We used VASP with PBE+D3(BJ) to calculate the layer spacing and electron affinity of 11 sheets that contain sulfur. The table shows what came out.

| crystal | form | layer spacing (Å) | electron affinity (eV) |
|---|---|---|---|
| In2S3 | 2 layers | 8.98 | 5.909 |
| TiSn2S6 | 2 layers | 5.75 | 5.854 |
| Hf3TiS8 | 3 layers | 5.71 | 5.581 |
| ZrS2 | parallel, S over a deeper S | 5.75 | 5.362 |
| Sn3Se2S4 | 2 layers | 5.91 | 5.216 |
| LaBiS2O | 2 layers | 13.91 | 4.497 |
| GeS2 | 4 layers | 5.45 | 4.464 |
| GaInS2 | 4 layers | 7.88 | 4.453 |
| MoS2 | 5 layers | 6.05 | 4.339 |
| WS2 | 4 layers | 6.06 | 4.017 |
| SiS2 | 3 layers | 5.48 | 3.955 |

We looked for a link between the layer spacing and the electron affinity, but in this table there is no clear one. The electron affinity ranges from 3.955 eV for SiS2 up to 5.909 eV for In2S3.